Here are 8 sheets that contain bromine, each with its effective hole mass and band gap. The numbers come from calculations with LDA, run in CP2K 2026.2.

```json
[
  {"crystal": "ZnCdBr2Cl2", "form": "2 layers", "hole mass (mₑ)": 0.8, "band gap (eV)": 3.20},
  {"crystal": "Ti2BrN2Cl", "form": "single layer", "hole mass (mₑ)": 0.2, "band gap (eV)": 0.50},
  {"crystal": "Cr2Br3Cl3", "form": "single layer", "hole mass (mₑ)": 3.1, "band gap (eV)": 1.50},
  {"crystal": "CdBr2", "form": "single layer", "hole mass (mₑ)": 0.8, "band gap (eV)": 3.31},
  {"crystal": "Cr2IBr3Cl2", "form": "single layer", "hole mass (mₑ)": 3.6, "band gap (eV)": 1.32},
  {"crystal": "ZrBrN", "form": "3 layers", "hole mass (mₑ)": 0.5, "band gap (eV)": 1.73},
  {"crystal": "InBr3", "form": "single layer", "hole mass (mₑ)": 0.9, "band gap (eV)": 2.99},
  {"crystal": "Cr2I2Br3Cl", "form": "single layer", "hole mass (mₑ)": 6.2, "band gap (eV)": 1.27}
]
```

Knowing the effective hole mass of a crystal here says little about its band gap. Among the crystals, 3 contain chromium. Their mean effective hole mass is 4.3 mₑ, compared with 0.6 mₑ for the others.